Densities of states near the Fermi level of crystals that contain titanium

The table lists the densities of states near the Fermi level of 6 crystals that contain titanium, calculated with optB88-vdW in SIESTA 5.4.2. Structures come from an earlier relaxation with PBEsol. The mean atomic mass column follows directly from each formula and was not calculated.

```
crystal  structure  mean atomic mass (u)  DOS within 0.2 eV of the Fermi level (states/eV per atom)
TiWN        I4_1md                    82                                                      0.573
TiNiGe2     Pmn2_1                    63                                                      0.417
TiWB3         Cmcm                    53                                                      0.377
TiTaO4        Cmmm                    49                                                      0.524
TiNbC2      P4/mmm                    41                                                      0.322
Ti4VC5        R-3m                    30                                                      0.249
```

On the whole, the density of states near the Fermi level rises with the mean atomic mass. Compare TiNiGe2 with TiTaO4: the mean atomic mass is 63 u against 49 u, so higher for TiNiGe2, while the density of states near the Fermi level of TiNiGe2 is lower, 0.417 states/eV per atom against 0.524 states/eV per atom. Of all the entries, TiWN has the highest density of states near the Fermi level, at 0.573 states/eV per atom. The lowest density of states near the Fermi level, 0.249 states/eV per atom, is found for Ti4VC5.